# Exercise: density of states near the Fermi level and volume per atom of crystals that contain molybdenum

This exercise uses calculated data for 10 crystals that contain molybdenum. The table gives density of states near the Fermi level and volume per atom, obtained with PBEsol in GPAW 26.7.0.

```
crystal   structure  DOS within 0.2 eV of the Fermi level (states/eV per atom)  volume per atom (Å³)
TiCo6Mo       P-6m2                                                        0.9                 11.07
Mo2B         I4/mcm                                                        0.7                 11.92
MoB            Cmcm                                                        0.4                 10.16
AlMo3         Pm-3n                                                        0.4                 14.90
Ti3MoSi4         Pm                                                        0.6                 14.33
Ta5Mo3          R32                                                        1.1                 17.10
TiNbMo2        Imm2                                                        0.8                 15.87
W2MoSi6        Fmmm                                                        0.1                 13.38
Co6WMo        P-6m2                                                        0.8                 11.17
Zr3MoC4        C2/m                                                        0.3                 11.90
```

Sorting by the density of states near the Fermi level does not put the volume per atom in any clear order. The two quantities appear unrelated here.